# Comparing films with (100) faces that contain oxygen by electron affinity and ionisation energy

The table below lists the electron affinity and ionisation energy of 9 films with (100) faces that contain oxygen, all calculated with TPSS in VASP. Before these calculations, the crystal structures had been relaxed with PBEsol.

| crystal | crystal structure | film | electron affinity (eV) | ionisation energy (eV) |
|---|---|---|---|---|
| AlPO4(100) | I-4 | 10.1 Å | 4.16 | 8.439 |
| HfTiO4(100) | Pmn2_1 | 3.9 Å | 3.16 | 7.606 |
| ZrO2(100) | – | 10 Å, O at the surface | 3.47 | 7.292 |
| SnSiO4(100) | Pmn2_1 | 4.4 Å | 6.70 | 6.803 |
| GaInO3(100) | C2/m | 12.7 Å | 4.69 | 6.691 |
| Zr2SO3(100) | – | 10 Å, S at the surface | 5.13 | 6.661 |
| BaSrZr2O6(100) | I-42m | 11.6 Å | 2.14 | 5.792 |
| Zr2SeO3(100) | – | 10 Å, Se at the surface | 4.98 | 5.765 |
| HfO2(100) | – | 7 Å, O at the surface | 1.88 | 5.723 |

The highest ionisation energy belongs to AlPO4(100), at 8.439 eV. At the other end sits HfO2(100), whose ionisation energy of 5.723 eV is the lowest in the table. It is worth checking whether ionisation energy and electron affinity are related. For these crystals, no clear link can be seen. Compare Zr2SeO3(100) and HfO2(100): their ionisation energy is nearly the same (5.765 eV and 5.723 eV), but their electron affinity differs clearly (4.98 eV and 1.88 eV).